### Elastic constant C44 and band gap for a set of crystals of three elements

For each of 10 crystals of three elements, elastic constant C44 and band gap are given. These were obtained with RPBE, run in GPAW.

```
crystal      structure  C44 (GPa)  band gap (eV)
GaAlAs2          P-4m2       48.9            0.8
Al2SbAs          P-4m2       41.6            0.8
GaAlSb2          P-4m2       35.4            0.3
Al2InAs3          P3m1       29.7            0.6
Al2GaAs3          P3m1       34.8            0.9
SiGeSn2          P-4m2       38.3            0.0
NbVC2           P4/mmm      169.3            0.0
HfPtSi    half-Heusler       77.8            1.2
Al3As2P           P3m1       37.0            1.5
Al2AsP             R3m       38.0            1.5
```

The highest elastic constant C44 is found for NbVC2 (169.3 GPa), the lowest for Al2InAs3 (29.7 GPa). The band gap and the elastic constant C44 appear unrelated here. The mean elastic constant C44 is 37.9 GPa for the 7 crystals that contain aluminium and 95.1 GPa for all others.

RPBE usually gives band gaps smaller than those measured.